Crystals that contain tantalum: volumes per atom

Below are volumes per atom of 12 crystals that contain tantalum, calculated with r2SCAN using the unnamed code. The mean atomic mass column is taken from the formula, not calculated.

```
crystal   structure  mean atomic mass (u)  volume per atom (Å³)
TaAs      rock salt                127.94                 17.98
Ta2W         P6/mmm                181.91                 17.43
Ta3Ga    Cu3Au type                153.14                 17.18
Ta2Si        I4/mcm                129.99                 16.01
Ta3N     Cu3Au type                139.21                 15.25
TaSi2        I4/mmm                 79.04                 14.49
Ta2C           R-3m                124.64                 13.90
Ta2C         P4/nmm                124.64                 13.32
Ta2H           C222                120.97                 12.90
Ta3N5          Cmcm                 76.61                 12.79
TaN          P6/mmm                 97.48                 11.51
TaN         WC type                 97.48                 10.77
```

At 17.98 Å³, the volume per atom of TaAs is the largest here. The volume per atom of TaN (WC type), 10.77 Å³, is the smallest. Crystals with a larger volume per atom mostly have a higher mean atomic mass too. TaSi2 and Ta2H go against this: TaSi2 has the larger volume per atom (14.49 Å³ vs 12.90 Å³), yet its mean atomic mass is lower (79.04 u vs 120.97 u). Ta2H and Ta3N5 have nearly the same volume per atom (12.90 Å³, 12.79 Å³) but clearly different mean atomic mass: 120.97 u vs 76.61 u. Mean volume per atom: 12.58 Å³ for the 4 crystals that contain nitrogen, 15.40 Å³ for the others.